# Comparing films with (010) faces that contain phosphorus by surface energy and mean nearest-neighbour distance

Here we look at 12 films with (010) faces that contain phosphorus. For each one, the table gives the surface energy and mean nearest-neighbour distance as calculated with PET-OMat-S using UPET.

| crystal | crystal structure | film | surface energy (J/m²) | mean nearest-neighbour distance (Å) |
|---|---|---|---|---|
| Ta2AsP(010) | Imm2 | 5.0 Å | 2.47 | 2.5189 |
| TaNb3As2P2(010) | Cm | 6.8 Å | 2.33 | 2.4977 |
| Ga4Sb2AsP(010) | Cm | 6.2 Å | 0.51 | 2.4799 |
| Ga3In2As3P2(010) | Imm2 | 8.1 Å | 0.55 | 2.4746 |
| GaInAsP(010) | Pm | 14.2 Å | 0.52 | 2.4512 |
| In5AsP3N(010) | Imm2 | 8.2 Å | 0.54 | 2.4499 |
| ZrRuP(010) | Pnma | 3.9 Å | 2.08 | 2.4467 |
| GaSbP2(010) | Ima2 | 9.6 Å | 0.28 | 2.4132 |
| In4As2PN(010) | Cm | 10.3 Å | 0.43 | 2.3879 |
| Al2GaInP4(010) | Cm | 5.9 Å | 0.79 | 2.3787 |
| Al2Ga2AsP3(010) | Cm | 7.9 Å | 0.76 | 2.3668 |
| MnCoP(010) | Pnma | 6.8 Å | 2.09 | 2.2542 |

It is worth checking whether surface energy and mean nearest-neighbour distance are related. For these crystals, no clear link can be seen. A quick scan shows that the mean nearest-neighbour distance ranges from 2.2542 Å for MnCoP(010) up to 2.5189 Å for Ta2AsP(010).